We calculated the effective electron mass and minimum direct gap of 8 crystals that contain oxygen with r2SCAN+rVV10, using the unnamed code, and collected the results in this table. For the structures, we relied on a prior relaxation with PBE. Unlike the other columns, the mean atomic mass is simply worked out from each formula. Calculations like these don't show whether all of these crystals can actually be made, and some of them exist only on paper.

| crystal | structure | electron mass (mₑ) | mean atomic mass (u) | minimum direct gap (eV) |
|---|---|---|---|---|
| SrCaSn2O6 | Pmm2 | 0.2 | 46.1 | 2.5 |
| SiSn3O8 | Pmmm | 0.2 | 42.7 | 1.5 |
| Zn2Al3GaO8 | Cm | 0.3 | 29.2 | 2.7 |
| ScZn2Al3O8 | Cm | 0.4 | 27.5 | 3.3 |
| ZnSnBi2O6 | Cm | 0.6 | 69.8 | 3.4 |
| LaYSc2O6 | P4/mmm | 0.6 | 41.4 | 3.0 |
| SrCaHf2O6 | Pmm2 | 0.7 | 58.1 | 4.6 |
| LaLuAl2O6 | I-42m | 0.7 | 46.4 | 4.3 |

There is a general tendency here: the minimum direct gap is mostly larger where the effective electron mass is larger. LaYSc2O6 and ScZn2Al3O8 go against the trend. With 0.6 mₑ against 0.4 mₑ, LaYSc2O6 has the larger effective electron mass, yet its minimum direct gap of 3.0 eV is smaller than the 3.3 eV of ScZn2Al3O8. The mean minimum direct gap is 2.5 eV across the 3 crystals that contain tin, compared with 3.6 eV across the others.